## Crystals that contain sulfur: Poisson's ratio and elastic constant C12

The values in the table are computed ones: the Poisson's ratio and elastic constant C12 of 11 crystals that contain sulfur, from SevenNet-l3i5 runs in SevenNet. The mean atomic mass in the table is not a result of the calculations but follows directly from the formula.

\begin{tabular}{lrrrr}
\hline
crystal & structure & Poisson's ratio & mean atomic mass (u) & C12 (GPa) \\
\hline
LuS & rock salt & 0.3630 & 104 & 49.92 \\
LaTaS2O2 & R-3m & 0.3629 & 69 & 112.70 \\
ErS & rock salt & 0.3517 & 100 & 51.25 \\
ZnHgS2 & P3m1 & 0.3506 & 83 & 45.64 \\
CdSnSeS & R3m & 0.3414 & 86 & 45.56 \\
Rb4MoS4 & P-43m & 0.3285 & 63 & 6.43 \\
Mg5Te4S & R3m & 0.3243 & 66 & 26.26 \\
Zn7SeS6 & R3m & 0.3173 & 52 & 49.28 \\
Gd8Se3SO8 & P-3m1 & 0.2926 & 83 & 75.79 \\
Al3GaS6 & R-3 & 0.2907 & 34 & 54.75 \\
SrS & rock salt & 0.2671 & 60 & 22.66 \\
\hline
\end{tabular}

A higher mean atomic mass is usually found in the crystals with a higher Poisson's ratio, although not in every case. Compare LaTaS2O2 with CdSnSeS. Although LaTaS2O2 has a higher Poisson's ratio (0.3629 versus 0.3414), its mean atomic mass is lower (69 u versus 86 u).

Whether a given crystal can be made is outside what these calculations reveal, and a few of those listed exist only on paper.